Calculated outward shift of the neighbours, defect formation energy and maximum shift of a host atom are given below for 10 point defects in crystals that contain oxygen. All values were obtained with PET-OMat-S using UPET.

| crystal | crystal structure | defect | mean outward shift of neighbours (Å) | defect formation energy (eV) | max. shift of a host atom (Å) |
|---|---|---|---|---|---|
| LiAg3O2 | Ibam | Li-on-Ag antisite (8-fold site), cell of 24 atoms | -0.2 | -2.15 | 0.230 |
| LiTa2AgO6 | R3 | Ta-on-Ag antisite, cell of 40 atoms | -0.4 | -0.32 | 0.399 |
| RbNaH2O2 | Pm | Na-on-Rb antisite, cell of 48 atoms | -0.2 | 0.03 | 1.181 |
| Y3Sc2Al3O12 | Ia-3d | Sc-on-Y antisite, cell of 80 atoms | -0.1 | 1.05 | 0.100 |
| Zr6P2O | C2/m | Zr vacancy (15-fold site), cell of 26 atoms | 0.1 | 2.76 | 0.086 |
| MgZn5O6 | Cm | Zn vacancy (site 4 of 5), cell of 23 atoms | 0.2 | 5.47 | 0.192 |
| AlInO3 | R3c | In vacancy, cell of 39 atoms | 0.1 | 7.57 | 0.219 |
| Li2AlGaO4 | C2/m | Al vacancy, cell of 31 atoms | 0.2 | 11.25 | 0.198 |
| LaAlO3 | Cmcm | Al vacancy (site 1 of 2), cell of 29 atoms | 0.1 | 11.65 | 0.245 |
| La2LuY3O9 | Cm | Y vacancy (site 2 of 3), cell of 29 atoms | 0.3 | 12.20 | 0.521 |

On the whole, the defect formation energy tends to be higher where the outward shift of the neighbours is larger. The Zn vacancy in MgZn5O6 does not follow this pattern: its outward shift of the neighbours is larger than that of the Al vacancy in LaAlO3 (0.2 Å against 0.1 Å), yet its defect formation energy is lower (5.47 eV against 11.65 eV).

The Y vacancy in La2LuY3O9 has the highest defect formation energy in the table, at 12.20 eV, while the Li-on-Ag antisite in LiAg3O2 has the lowest, at -2.15 eV. The 4 crystals that contain aluminium have a mean defect formation energy of 7.88 eV. For the remainder the mean is 3.00 eV. The defects are neutral, and their energies are for atoms exchanged with the pure elements.